Calculated minimum optical phonon frequency, maximum zone-centre phonon frequency without LO shift and density of crystals of space group C222

The minimum optical phonon frequency, maximum zone-centre phonon frequency without LO shift and density in this table belong to 9 crystals of space group C222 and result from calculations with PET-OMat-S in UPET 0.3.1.

```
crystal      min. optical phonon at Γ (cm⁻¹)  max. phonon at Γ, no LO shift (cm⁻¹)  density (g/cm³)
Na2Zn3GeAs4                            36.73                                 234.0             4.57
HfTi2VO8                             -266.87                                 751.7             5.10
TaNb2Ge6                               93.50                                 252.9             8.98
TaW2Si6                               135.35                                 420.9             9.47
Ti2TaAl6                              -89.51                                 335.0             4.81
Hf2TiSi6                               87.47                                 359.1             6.77
ZrTi2MoO8                            -116.67                                 758.3             4.41
ScNb2GaO8                             -90.79                                 881.8             4.46
Ti2NiSi3                              -49.93                                 402.0             4.77
```

Of all entries, TaW2Si6 shows the highest density (9.47 g/cm³) and ZrTi2MoO8 the lowest (4.41 g/cm³). As the density rises, the minimum optical phonon frequency tends to rise too. The tendency breaks for HfTi2VO8 and Na2Zn3GeAs4. With 5.10 g/cm³ against 4.57 g/cm³, the density of HfTi2VO8 is higher, yet its minimum optical phonon frequency (-266.87 cm⁻¹) is lower than that of Na2Zn3GeAs4 (36.73 cm⁻¹). Averaged over the 3 crystals that contain tantalum, the density comes to 7.75 g/cm³. The other crystals give a mean of 5.01 g/cm³.

Read each negative entry in the table as an imaginary frequency. If you find one, the structure is not stable in the form we computed.